Calculated density of states near the Fermi level and surface energy for films that contain silver

Listed are 9 films that contain silver. For each, density of states near the Fermi level and surface energy were calculated with PBE, using VASP.

| crystal | crystal structure | film | DOS within 0.2 eV of the Fermi level (states/eV per atom) | surface energy (J/m²) |
|---|---|---|---|---|
| AgTe2Se(100) | I4/mmm | 5.8 Å | 0.379 | 0.3 |
| Al3Ag2(001) | C2/m | 5.0 Å | 0.442 | 0.9 |
| In3NiAg(11-20) | P3m1 | 4.6 Å | 0.592 | 0.6 |
| NaYInAg(110) | P4mm | 10.3 Å | 0.639 | 0.6 |
| TiAlAgRu(110) | F-43m | 6.6 Å | 0.760 | 1.5 |
| CoCuAg(010) | P2_1/m | 5.4 Å | 0.896 | 1.2 |
| NiAg2Pd(110) | Pmmm | 4.6 Å | 1.017 | 1.0 |
| Ni5Ag2(100) | C2/m | 10.2 Å | 1.338 | 1.6 |
| AgRu(11-20) | WC type | 4.0 Å | 1.727 | 1.5 |

Among the crystals listed, surface energy is highest for Ni5Ag2(100) and lowest for AgTe2Se(100), with 1.6 J/m² and 0.3 J/m² respectively. A higher surface energy mostly goes with a higher density of states near the Fermi level. The tendency does not hold for TiAlAgRu(110) compared with NiAg2Pd(110). Although TiAlAgRu(110) has the higher surface energy (1.5 J/m², against 1.0 J/m² for NiAg2Pd(110)), its density of states near the Fermi level of 0.760 states/eV per atom is lower than the 1.017 states/eV per atom of NiAg2Pd(110).